Listed here are 15 crystals of space group Pm with their density of states near the Fermi level, density and volume per atom. The values come from calculations with PBEsol, run in VASP 6.6.1. The mean atomic mass is not a calculated result. It follows from the chemical formula.

<table>
<tr><th>crystal</th><th>DOS within 0.2 eV of the Fermi level (states/eV per atom)</th><th>density (g/cm³)</th><th>volume per atom (Å³)</th><th>mean atomic mass (u)</th></tr>
<tr><td>PdPt3Si2Ge2</td><td>0.3</td><td>11.975</td><td>15.48</td><td>112</td></tr>
<tr><td>Ta3PtSi4</td><td>0.5</td><td>11.696</td><td>15.09</td><td>106</td></tr>
<tr><td>CoAu2PtSi4</td><td>0.4</td><td>10.605</td><td>14.88</td><td>95</td></tr>
<tr><td>Al2Ni2Cu3Pt3</td><td>0.8</td><td>12.122</td><td>12.98</td><td>95</td></tr>
<tr><td>CoPd</td><td>1.0</td><td>10.792</td><td>12.72</td><td>83</td></tr>
<tr><td>CoNi2IrGe4</td><td>0.3</td><td>10.010</td><td>13.67</td><td>82</td></tr>
<tr><td>PtRu3Si3Ge</td><td>0.5</td><td>9.773</td><td>13.92</td><td>82</td></tr>
<tr><td>VNi2PtSi4</td><td>0.5</td><td>7.281</td><td>13.56</td><td>59</td></tr>
<tr><td>Al2NiCu4Ag</td><td>0.4</td><td>7.869</td><td>12.52</td><td>59</td></tr>
<tr><td>Ti3WSi4</td><td>0.6</td><td>6.399</td><td>14.26</td><td>55</td></tr>
<tr><td>TaSi3Ge2C2</td><td>0.3</td><td>5.872</td><td>15.36</td><td>54</td></tr>
<tr><td>Al2Co3Ni2Cu3</td><td>1.2</td><td>7.850</td><td>11.40</td><td>54</td></tr>
<tr><td>In2B2AsP3</td><td>0.2</td><td>4.760</td><td>18.27</td><td>52</td></tr>
<tr><td>Zr2TiNiSi4</td><td>0.5</td><td>5.344</td><td>15.59</td><td>50</td></tr>
<tr><td>ZrCoNi2Si4</td><td>0.5</td><td>6.064</td><td>13.00</td><td>47</td></tr>
</table>

Of the crystals listed, Al2Ni2Cu3Pt3 has the highest density, 12.122 g/cm³, and In2B2AsP3 the lowest, 4.760 g/cm³. Crystals with a higher density tend to have a higher mean atomic mass as well. ZrCoNi2Si4 runs against this tendency: its density of 6.064 g/cm³ is higher than that of In2B2AsP3 (4.760 g/cm³), yet its mean atomic mass, 47 u, is lower than the 52 u of In2B2AsP3. Volumes per atom of 18.27 Å³ for In2B2AsP3 and 13.00 Å³ for ZrCoNi2Si4 explain the order. The atoms of In2B2AsP3 are heavier, yet they take up more room by a greater factor, so In2B2AsP3 is the less dense crystal. The 6 crystals that contain platinum have a mean density of 10.575 g/cm³. The others average 7.218 g/cm³.